**Crystals that contain sodium: maximum atomic spin moment and band gap on the k-point mesh from calculation**

We calculated the maximum atomic spin moment and band gap on the k-point mesh of 7 crystals that contain sodium using r2SCAN as implemented in VASP 6.6.1. The table below collects the values. Before these calculations, the crystal structures had been relaxed with PBE+U. A gap below 0.1 eV counts as zero.

| crystal | max. spin moment of an atom (μB) | gap on the k-point mesh (eV) |
|---|---|---|
| RbNa2Ni3F9 (P6_3/mmc) | 1.73 | 3.12 |
| Na3Fe2O4 (Cmcm) | 3.57 | 0.53 |
| NaSrV2F11 (I4/m) | 1.02 | 0.91 |
| Na2Nb4Mn2O13 (C2/m) | 4.49 | 1.41 |
| Rb2NaMnF6 (I4/mmm) | 3.73 | 0.90 |
| NaCr7O12 (Im-3) | 2.99 | 0.00 |
| NaFe2AgF7 (Imma) | 4.19 | 0.13 |

The band gap on the k-point mesh ranged from 0.00 eV for NaCr7O12 to 3.12 eV for RbNa2Ni3F9. Across these crystals, the band gap on the k-point mesh and the maximum atomic spin moment appeared to vary independently.